Crystals of three elements: bulk modulus and mean nearest-neighbour distance

The table lists the bulk modulus and mean nearest-neighbour distance of 13 crystals of three elements, all calculated with PET-OMat-S in UPET.

```
crystal          structure  bulk modulus (GPa)  mean nearest-neighbour distance (Å)
Mn3RuTe8               R-3                95.6                                 2.62
Sc5InN6               C2/m               187.3                                 2.24
WMoGe                  R3m               161.5                                 2.68
ScVGe2              Pmn2_1               115.0                                 2.59
Fe5NiC2                 C2               200.8                                 1.90
Ni4ReMo               C2/m               242.9                                 2.54
ReMoO6              P4/mmm               212.7                                 1.89
Hf2GeSn                R3m                84.3                                 2.78
Al5Cu4Au              C2/m               109.7                                 2.49
NbAl2Co             P4/mmm               155.9                                 2.74
CrPbO3    cubic perovskite               149.6                                 2.11
GaIn3Sb4                Pm                36.6                                 2.79
CrFe3Si4                R3               193.4                                 2.28
```

GaIn3Sb4 has the largest mean nearest-neighbour distance in the table, 2.79 Å, and ReMoO6 has the smallest mean nearest-neighbour distance, 1.89 Å. The mean nearest-neighbour distance and the bulk modulus mostly move in opposite directions in this table. The tendency fails for WMoGe against Al5Cu4Au: the mean nearest-neighbour distance of WMoGe is larger (2.68 Å versus 2.49 Å), and still its bulk modulus is higher (161.5 GPa versus 109.7 GPa).